Crystals that contain iron: net spin moment per atom and volume per atom

The values in the table are not measured but calculated: net spin moment per atom and volume per atom for 14 crystals that contain iron, obtained with PBE in VASP 6.6.1.

| crystal | structure | net moment per atom (μB) | volume per atom (Å³) |
|---|---|---|---|
| Al13Fe4Si4 | F-43m | 0.0 | 14.80 |
| FeNiO2 | P2/m | 0.0 | 9.62 |
| Lu6Mn15Fe8 | Fm-3m | 0.0 | 14.02 |
| Mg3FeB8 | Cmmm | 0.1 | 8.94 |
| Cr8Fe3Si2Ge3 | Pm-3m | 0.2 | 12.36 |
| Mg6CdFeO8 | P4/mmm | 0.3 | 10.38 |
| ZrFeGe2 | Immm | 0.3 | 15.68 |
| FeNiSi | Pnma | 0.6 | 11.34 |
| La2InFe2 | P4/mbm | 0.7 | 23.44 |
| YZrFe2Co2 | Imm2 | 0.8 | 14.92 |
| Cr8Fe15C6 | Fm-3m | 0.9 | 9.85 |
| FeCoNi2 | P-3m1 | 1.4 | 11.07 |
| FeNi | C2/m | 1.6 | 11.35 |
| Fe3Sb | Cu3Au type | 1.9 | 14.11 |

In this table, the net spin moment per atom and the volume per atom show no clear relation.